For this part of the report we calculated the change in volume per atom and distance to the site's neighbours of 19 point defects in crystals that contain gallium using MACE-MPA-0 in MACE, and the results are collected in the table.

| crystal | crystal structure | defect | change in volume (%) | mean distance to neighbours (Å) |
|---|---|---|---|---|
| Ga3In3AsP5 | Cm | 16.7% Zn | -2.241 | 2.433 |
| AlGa2N3 | R3 | Si-doped, cell of 24 atoms | -1.094 | 1.796 |
| GaInO3 | R32 | Zn-doped, cell of 40 atoms | -0.921 | 2.204 |
| Ga4InSb5 | Cm | 12.5% Zn | -0.304 | 2.664 |
| ZrGa2 | Cmmm | 4.17% Zn | -0.219 | 2.911 |
| NbGa3 | I4/mmm | 6.25% Mo | -0.211 | 2.823 |
| GaBP2 | P-4m2 | Zn-doped, cell of 32 atoms | -0.118 | 2.309 |
| Ga2AsP | P-4m2 | 6.25% Ge | 0.033 | 2.444 |
| GaAlP2 | Cm | Zn-doped, cell of 24 atoms | 0.438 | 2.385 |
| GaN | zinc blende | Pt-doped, cell of 54 atoms | 0.534 | 2.080 |
| GaB4P5 | Cm | Si-doped, cell of 30 atoms | 0.546 | 2.054 |
| GaIn2SbAs2 | P3m1 | 12.5% Sn | 0.656 | 2.703 |
| AlGaO3 | Cm | 16.7% Ge | 0.846 | 1.804 |
| AlGaIn4P6 | P3m1 | Se-doped, cell of 36 atoms | 0.934 | 2.636 |
| Ga2O3 | C2/m | 12.5% Ge | 0.952 | 1.803 |
| AlGa3Sb4 | Pm | In-doped, cell of 32 atoms | 1.160 | 2.826 |
| YGaO3 | P6_3cm | Zn-doped, cell of 30 atoms | 1.610 | 2.142 |
| Al4Ga4AsP7 | P3m1 | 14.3% Ge | 1.664 | 2.480 |
| Ga2InBi3 | P3m1 | 12.5% Sn | 1.958 | 2.965 |

The change in volume per atom ranges from -2.241 % for Ga3In3AsP5 with 16.7% Zn up to 1.958 % for Ga2InBi3 with 12.5% Sn. Comparing the change in volume per atom with the distance to the site's neighbours does not show a clear pattern for these crystals. Se-doped AlGaIn4P6 and Ga2O3 with 12.5% Ge have nearly the same change in volume per atom (0.934 % and 0.952 %), but their distances to the site's neighbours are clearly different (2.636 Å and 1.803 Å).